# Poisson's ratio, volume per atom, shear modulus and elastic constant C33 of crystals of space group I-4 that contain selenium

In this exercise we look at 7 crystals of space group I-4 that contain selenium. Their Poisson's ratio, volume per atom, shear modulus and elastic constant C33 were calculated with PET-MAD-S 1.6, using UPET, and are listed in the table.

```
crystal     Poisson's ratio  volume per atom (Å³)  shear modulus (GPa)  C33 (GPa)
CdAg2SiSe4            0.389                 25.75                 12.2         58
Hg5Te4Se              0.366                 34.35                 11.6         47
Cd5Te4Se              0.351                 33.88                 13.0         48
Cu2HgSnSe4            0.347                 24.74                 19.4         72
K2ZnSiSe4             0.318                 27.93                 11.8         27
Zn5Te4Se              0.281                 27.27                 25.1         70
AlGaHgSe4             0.259                 26.19                 21.2         55
```

Of all the crystals listed, Hg5Te4Se has the largest volume per atom (34.35 Å³) and Cu2HgSnSe4 the smallest (24.74 Å³). On the whole, the volume per atom is smaller where the elastic constant C33 is higher. Against this tendency, Hg5Te4Se has a higher elastic constant C33 than K2ZnSiSe4 (47 GPa against 27 GPa) and still a larger volume per atom (34.35 Å³ against 27.93 Å³).